**Table of change in volume per atom, density of states near the Fermi level and distance to the site's neighbours: nickel-doped crystals**

The table below gives the change in volume per atom, density of states near the Fermi level and distance to the site's neighbours of 8 nickel-doped crystals. All values were calculated with PBEsol in GPAW.

```
crystal     crystal structure                      defect  change in volume (%)  DOS within 0.4 eV of the Fermi level (states/eV per atom)  mean distance to neighbours (Å)
ZrMo2             cubic Laves  Ni-doped, cell of 24 atoms                -1.292                                                       0.77                             2.63
Ca2MnFeSi2              P-4m2  Ni-doped, cell of 24 atoms                -0.215                                                       0.68                             2.35
Au                        hcp  Ni-doped, cell of 36 atoms                -0.992                                                       0.39                             2.84
Cu                        fcc  Ni-doped, cell of 27 atoms                -0.426                                                       0.33                             2.52
CoWSi4                 P4/mmm  Ni-doped, cell of 24 atoms                 0.305                                                       0.31                             2.32
Cu3Sn                P6_3/mmc  Ni-doped, cell of 24 atoms                -0.663                                                       0.30                             2.67
CoCuSi4                  R-3m  Ni-doped, cell of 24 atoms                 0.934                                                       0.30                             2.35
Zn                        hcp  Ni-doped, cell of 36 atoms                -4.466                                                       0.21                             2.63
```

No crystal in the table exceeds the change in volume per atom of Ni-doped CoCuSi4, which is 0.934 %, and none falls below that of Ni-doped Zn, which is -4.466 %. There is a tendency for the distance to the site's neighbours to be smaller when the change in volume per atom is larger. Compare Ni-doped Au with Ni-doped Zn. The change in volume per atom of Ni-doped Au is larger (-0.992 % against -4.466 %), while its distance to the site's neighbours is larger (2.84 Å against 2.63 Å), contrary to the tendency. If we separate the 3 crystals that contain silicon from the rest, their mean change in volume per atom is 0.341 %, against -1.568 % for the rest.